## Calculated Young's modulus, minimum optical phonon frequency and bulk modulus of crystals that contain platinum

The following table reports calculated Young's modulus, minimum optical phonon frequency and bulk modulus for 10 crystals that contain platinum, obtained with PET-OMat-S in UPET.

| crystal | Young's modulus (GPa) | min. optical phonon at Γ (cm⁻¹) | bulk modulus (GPa) |
|---|---|---|---|
| CrCd2Pt2Ru (R3m) | 49.5 | 42 | 49.59 |
| Cr2Pt2SnSb (R3m) | 77.8 | 53 | 114.23 |
| Cu6Pt (R-3m) | 152.6 | 41 | 154.22 |
| AlNiAgPt (Pmmm) | 164.3 | 83 | 159.82 |
| NiPt2RuSi4 (Pm) | 195.9 | 79 | 179.26 |
| TiTaPtRu (Pmmm) | 199.0 | 89 | 217.04 |
| CoNiPt2 (Cm) | 211.4 | 90 | 185.96 |
| MnCoNi4Pt2 (Pmm2) | 227.7 | 95 | 179.47 |
| FeCo4Pt3 (I4/mmm) | 236.6 | 39 | 152.46 |
| PtRu3Si3Ge (Pm) | 238.4 | 94 | 195.78 |

For the majority of entries, a crystal whose bulk modulus is higher than that of another also has a higher minimum optical phonon frequency. This trend is not without exceptions. TiTaPtRu has a higher bulk modulus than MnCoNi4Pt2 (217.04 GPa against 179.47 GPa), yet its minimum optical phonon frequency is lower (89 cm⁻¹ against 95 cm⁻¹).